The net spin moment per atom and density of states near the Fermi level of films that contain cobalt

Below, 14 films that contain cobalt are compared by their net spin moment per atom and density of states near the Fermi level, each calculated with PBEsol as implemented in Quantum ESPRESSO.

| crystal | crystal structure | film | net moment per atom (μB) | DOS within 0.2 eV of the Fermi level (states/eV per atom) |
|---|---|---|---|---|
| InCo2Au(100) | – | 7 Å, Co at the surface | 0.8 | 1.587 |
| Co2NiCu(100) | I4/mmm | 3.4 Å | 1.1 | 1.161 |
| ZrCoNiSi2(100) | I-4m2 | 3.7 Å | 0.0 | 0.676 |
| FeCo(010) | Cmmm | 8.0 Å | 2.3 | 0.886 |
| Co2Ni(0001) | CdI2 type | 6.0 Å | 1.4 | 1.353 |
| SrCo2P2(101) | I4/mmm | 10.6 Å | 0.0 | 0.622 |
| FeCo3(001) | C2/c | 6.1 Å | 1.9 | 0.983 |
| AlCoRh(11-20) | P3m1 | 6.7 Å | 0.5 | 1.092 |
| Co4SiGe(010) | P2_1/m | 5.6 Å | 0.7 | 1.196 |
| Co5Pd2(110) | – | 9 Å, Pd at the surface | 1.4 | 1.063 |
| AlCoCu(110) | half-Heusler | 3.9 Å | 0.3 | 0.993 |
| Fe2Co(001) | Fmmm | 5.9 Å | 2.4 | 0.967 |
| SrCo2As2(101) | I4/mmm | 3.7 Å | 0.4 | 0.915 |
| Co2B(101) | I4/mcm | 4.8 Å | 0.7 | 1.275 |

On average, the net spin moment per atom comes to 2.2 μB for the 3 crystals that contain iron and to 0.7 μB for the others. The density of states near the Fermi level does not follow the net spin moment per atom in any clear way across this set.